This table covers 10 films that contain aluminium. Listed are minimum direct gap and electron affinity, calculated at the HSEsol level with VASP. Before the calculations, each structure was relaxed with PBEsol.

```
crystal                crystal structure                    film  minimum direct gap (eV)  electron affinity (eV)
Al2CO(11-20)                         R3m                   9.7 Å                      0.9                   4.541
AlGa2SbAs2(010)                     Imm2                  10.3 Å                      1.6                   4.147
Sc5Al5In10P4N16(010)                   –   8 Å, P at the surface                      2.1                   4.127
AlSb(110)                    zinc blende                   8.7 Å                      1.8                   4.055
Al2InAsP2(11-20)                    P3m1                   8.0 Å                      2.2                   4.035
AlGaPN(11-20)                       P3m1                   5.2 Å                      2.2                   3.863
Y6Sc3Al3Se4O14(11-20)                  –  8 Å, Se at the surface                      3.8                   3.731
AlN(110)                       rock salt                   7.2 Å                      1.9                   3.423
Y2ScAlO6(11-20)                        –   8 Å, O at the surface                      5.2                   1.994
Al2O3(0001)                         R-3c                   8.7 Å                      6.5                   1.504
```

Crystals with a larger electron affinity mostly have a smaller minimum direct gap. Al2InAsP2(11-20) and AlN(110) run against this tendency. Al2InAsP2(11-20) has the larger electron affinity, 4.035 eV against 3.423 eV, yet its minimum direct gap is larger: 2.2 eV against 1.9 eV. The largest electron affinity in the table belongs to Al2CO(11-20) at 4.541 eV, the smallest to Al2O3(0001) at 1.504 eV. Averaged over the 4 crystals that contain oxygen, electron affinity is 2.942 eV. Over the other crystals it is 3.942 eV.